### Shear modulus, elastic constant C11, elastic constant C12 and elastic constant C13 of crystals that contain lutetium

Below are the shear modulus, elastic constant C11, elastic constant C12 and elastic constant C13 of 12 crystals that contain lutetium. They were calculated with UPET, using PET-OMAD-S.

```
crystal            shear modulus (GPa)  C11 (GPa)  C12 (GPa)  C13 (GPa)
Lu4Ag2AuIr (R-3m)                35.94      152.1         78       70.3
Lu4Ag2AuRu (R-3m)                33.69      144.3         76       68.0
Lu2Pt2BiSb (R3m)                 48.92      165.2         68       67.2
LuAsO4 (I4_1/amd)                55.26      187.6         54       76.5
Ba3Lu2S6 (I4/mmm)                13.60       74.8         51       30.1
Lu2ScZn9 (P-3m1)                 33.68      142.0         47       45.3
LuYTl6 (P4/mmm)                  15.67       63.7         46       43.7
LuYIn6 (P4/mmm)                  25.07       86.3         46       49.4
LuYBiAs (R3m)                    28.18       91.4         37       51.2
LuYAl6 (P4/mmm)                  56.55      136.9         35       38.6
LuYMg6 (P4/mmm)                  16.97       56.7         29       39.1
LuInN2 (P4/mmm)                 119.84      323.8         17       64.2
```

Crystals with a higher elastic constant C11 mostly had a higher shear modulus as well. Against this tendency, the shear modulus of Lu4Ag2AuIr (35.94 GPa) was lower than that of LuYAl6 (56.55 GPa), even though its elastic constant C11 was higher (152.1 GPa against 136.9 GPa). The highest shear modulus was found for LuInN2, at 119.84 GPa. The lowest shear modulus belonged to Ba3Lu2S6, at 13.60 GPa.